For 11 crystals of space group P-43m that contain antimony, the volume per atom and bulk modulus below were computed with r2SCAN using the unnamed code.

| crystal | volume per atom (Å³) | bulk modulus (GPa) |
|---|---|---|
| In4Sb3P | 32.6 | 47.64 |
| La4Pt4Bi3Sb | 27.5 | 86.27 |
| Ga4Sb3As | 27.3 | 56.92 |
| La4Pt4BiSb3 | 26.9 | 89.17 |
| Ga4Sb3P | 26.5 | 59.50 |
| Al4SbAs3 | 24.4 | 69.51 |
| Zn3Sb2P4 | 23.6 | 59.37 |
| Sc4PdPt3Sb4 | 21.3 | 119.60 |
| Sc4Pd3PtSb4 | 21.3 | 111.95 |
| V4Fe4Bi3Sb | 16.7 | 158.37 |
| V4Fe4BiSb3 | 16.1 | 169.38 |

Crystals with a higher bulk modulus mostly have a smaller volume per atom. The trend fails for La4Pt4Bi3Sb against Zn3Sb2P4. With the higher bulk modulus (86.27 GPa against 59.37 GPa), La4Pt4Bi3Sb has the larger volume per atom (27.5 Å³ against 23.6 Å³). The 3 crystals that contain phosphorus have a mean bulk modulus of 55.50 GPa, the others one of 107.65 GPa. Of all entries, V4Fe4BiSb3 has the highest bulk modulus, at 169.38 GPa, while In4Sb3P has the lowest, at 47.64 GPa.